Films with (11-20) faces and their minimum direct gap and electron affinity

This table covers 10 films with (11-20) faces. It gives their minimum direct gap and electron affinity, calculated with PBE+D3. The program was GPAW. Before these calculations, the structures were relaxed with PBE.

```
crystal         crystal structure                    film  minimum direct gap (eV)  electron affinity (eV)
AlB3N4(11-20)                P3m1                   6.8 Å                      2.3                    3.11
AlInSbP(11-20)               P3m1                   4.3 Å                      1.7                    3.54
Ga2AsP(11-20)                   –  8 Å, As at the surface                      1.9                    3.57
Cd2TeSe(11-20)               P3m1                   4.5 Å                      2.1                    3.59
MgZnSe2(11-20)               P3m1                   8.3 Å                      2.4                    3.69
Zn2TeSe(11-20)               P3m1                   8.4 Å                      1.9                    3.70
Mg2AsI(11-20)                 R3m                   8.9 Å                      1.4                    3.80
GePb3C2(11-20)               P3m1                   4.0 Å                      0.6                    4.04
Ga2PN(11-20)                    –   8 Å, N at the surface                      0.8                    4.31
AlGaSbP(11-20)                R3m                   6.2 Å                      0.2                    4.87
```

There is a negative tendency. Where the electron affinity is larger, the minimum direct gap is mostly smaller. An exception: MgZnSe2(11-20) has a larger electron affinity than AlInSbP(11-20) (3.69 eV against 3.54 eV). Its minimum direct gap is larger all the same (2.4 eV against 1.7 eV). Crystals that contain gallium: 3 entries, mean electron affinity 4.25 eV. All others: mean electron affinity 3.64 eV. The largest electron affinity belongs to AlGaSbP(11-20), at 4.87 eV. The smallest electron affinity belongs to AlB3N4(11-20), at 3.11 eV.